Calculations with PBE+D4 in CP2K give the band gap, formation energy and volume per atom of the 9 crystals of three elements collected in the table. With PBE+D4, calculated band gaps usually come out smaller than measured ones.

```
crystal,band gap (eV),formation energy (eV/atom),volume per atom (Å³)
Ba2SrCl6 (P-62m),4.52,-2.76,28.22
CaSO4 (F-43m),5.09,-2.04,26.08
NaLi3Cl4 (Pm-3m),5.82,-1.94,18.40
K3AgCl4 (Pm-3m),1.94,-1.66,28.62
KAg3Cl4 (Pm-3m),1.12,-0.87,23.33
Ba3BiN (Pm-3m),0.00,-0.80,34.83
GaIn7As8 (Pm),0.00,-0.19,28.09
GaIn2As3 (P3m1),0.00,-0.18,26.78
CdCuAg (Cmcm),0.00,0.07,16.88
```

Looking down the column for volume per atom, we find the largest value for Ba3BiN (34.83 Å³) and the smallest for CdCuAg (16.88 Å³). The volume per atom and the formation energy of these crystals do not appear to be related in any clear way. A similar volume per atom does not mean a similar formation energy. For Ba2SrCl6 the values are 28.22 Å³ and -2.76 eV/atom, for GaIn7As8 they are 28.09 Å³ and -0.19 eV/atom.